The 12 crystals that contain nitrogen in this table are compared by bulk modulus, elastic constant C33 and mean nearest-neighbour distance. The calculations used PET-OMat-S and were run in UPET 0.3.1.

```
crystal,bulk modulus (GPa),C33 (GPa),mean nearest-neighbour distance (Å)
Sc5FeN6 (P-3m1),195.5,402,2.1957
In8Sb3As4N (P3m1),43.4,85,2.6404
Zr4HfN5 (I4/m),240.2,492,2.2708
Y4GaN5 (R3m),110.8,201,2.1863
HfTi3Nb2N6 (P4/mmm),267.1,494,2.1360
TiWSN (P-6m2),161.4,299,2.2321
Hf5SiN8 (R-3m),207.5,329,2.0475
Ti2CrC2N (I4mm),247.5,476,2.0913
Nb4CrCN4 (R3m),239.8,371,2.1662
SiGe5N8 (R-3m),214.2,549,1.9241
YSc2GaN4 (I4/mmm),175.8,344,2.1965
ZrTiTaN3 (P3m1),276.2,395,2.1911
```

The bulk modulus is highest for ZrTiTaN3 (276.2 GPa) and lowest for In8Sb3As4N (43.4 GPa). Sorted by bulk modulus, the crystals fall roughly into the same order by elastic constant C33. A higher bulk modulus usually comes with a higher elastic constant C33. The tendency does not hold for ZrTiTaN3 and SiGe5N8. The bulk modulus of ZrTiTaN3, 276.2 GPa, is higher than that of SiGe5N8, 214.2 GPa, but its elastic constant C33, 395 GPa, is lower than the 549 GPa of SiGe5N8. Of the crystals in the table, 4 contain titanium. Their mean bulk modulus is 238.1 GPa, against 178.4 GPa for the remaining crystals.